**Volume per atom, bulk modulus and formation energy of crystals that contain indium**

We ran PET-MAD-S 1.6+D3(BJ) calculations in UPET for 8 crystals that contain indium, and the table gives their volume per atom, bulk modulus and formation energy.

```
crystal                volume per atom (Å³)  bulk modulus (GPa)  formation energy (eV/atom)
ScAl2InN4 (R-3m)                       9.96              231.70                      -1.265
Y2ScInN4 (I-4m2)                      13.25              178.50                      -1.583
In4Se3S (Pm)                          25.87               32.92                      -0.674
In2TeS (Pmn2_1)                       27.77               30.40                      -0.550
In4SbAsP2 (Pmm2)                      28.07               58.30                      -0.293
Ga2In2TeSe3 (Pm)                      28.33               26.51                      -0.592
Al2GaIn9Te3Se9 (P31m)                 29.39               27.91                      -0.603
GaInHgTe4 (Ama2)                      33.47               29.35                      -0.359
```

The highest bulk modulus in the table belongs to ScAl2InN4, at 231.70 GPa. At the other end is Ga2In2TeSe3, with 26.51 GPa. The volume per atom and the bulk modulus tend to move in opposite directions: a larger volume per atom usually comes with a lower bulk modulus. GaInHgTe4 and Ga2In2TeSe3 go against this. The volume per atom is 33.47 Å³ for GaInHgTe4 and 28.33 Å³ for Ga2In2TeSe3, while the bulk modulus is 29.35 GPa for GaInHgTe4 and 26.51 GPa for Ga2In2TeSe3, so GaInHgTe4 has the higher bulk modulus despite its larger volume per atom. A mean bulk modulus of 28.54 GPa holds for the 4 crystals that contain tellurium, compared with 125.35 GPa for the others.